## Computed values of density of states near the Fermi level and work function for films with (110) faces

The following table gives 8 films with (110) faces together with their density of states near the Fermi level and work function, as obtained from LDA calculations run in CP2K 2026.2. Before these calculations, the structures had been relaxed with another method, PBE.

| crystal | crystal structure | film | DOS within 0.2 eV of the Fermi level (states/eV per atom) | work function (eV) |
|---|---|---|---|---|
| Zn2CuAg(110) | – | 8 Å, Ag at the surface | 0.37 | 4.8 |
| Zn2GaNi3(110) | P4/mmm | 5.9 Å | 0.57 | 4.8 |
| TiCo2Sn(110) | Heusler | 6.5 Å | 0.70 | 4.6 |
| TiNiGe2(110) | Pmn2_1 | 9.8 Å | 0.66 | 4.6 |
| AlNi(110) | CsCl type | 18.4 Å | 0.47 | 4.9 |
| LaHg(110) | CsCl type | 8.3 Å | 1.16 | 3.5 |
| Zn2NiCu(110) | – | 8 Å, Ni at the surface | 0.50 | 4.9 |
| Mn2CoSi(110) | F-43m | 4.0 Å | 0.78 | 4.0 |

The work function runs against the density of states near the Fermi level here. In most pairs of crystals, the one with the higher density of states near the Fermi level has the smaller work function. Look at Zn2NiCu(110) and Zn2CuAg(110) to see that the rule is not strict: Zn2NiCu(110) has a higher density of states near the Fermi level (0.50 states/eV per atom against 0.37 states/eV per atom), but a larger work function (4.9 eV against 4.8 eV). Of all the crystals in the table, LaHg(110) has the highest density of states near the Fermi level, at 1.16 states/eV per atom, and Zn2CuAg(110) the lowest density of states near the Fermi level, at 0.37 states/eV per atom.